This table contains the lattice parameter a and density of 9 crystals of space group Fmmm that contain tungsten. All values were obtained from calculations with PBEsol in Quantum ESPRESSO.

| crystal | a (Å) | density (g/cm³) |
|---|---|---|
| WMo6 | 3.1284 | 11.744 |
| TiW2 | 3.1397 | 14.664 |
| CoW2 | 3.5321 | 17.196 |
| W3Mo2 | 3.1444 | 15.861 |
| TaW2 | 3.1813 | 18.755 |
| W2MoSi6 | 4.5227 | 8.757 |
| Nb6W | 3.2489 | 10.230 |
| WMo2 | 3.1350 | 13.487 |
| Ta2W | 3.2163 | 17.913 |

Within this table, the lattice parameter a and the density show no clear relation to each other. Nb6W and Ta2W have nearly the same lattice parameter a (3.2489 Å and 3.2163 Å), yet their density differs clearly (10.230 g/cm³ against 17.913 g/cm³). Of the crystals in the table, W2MoSi6 has the largest lattice parameter a (4.5227 Å) and WMo6 the smallest (3.1284 Å).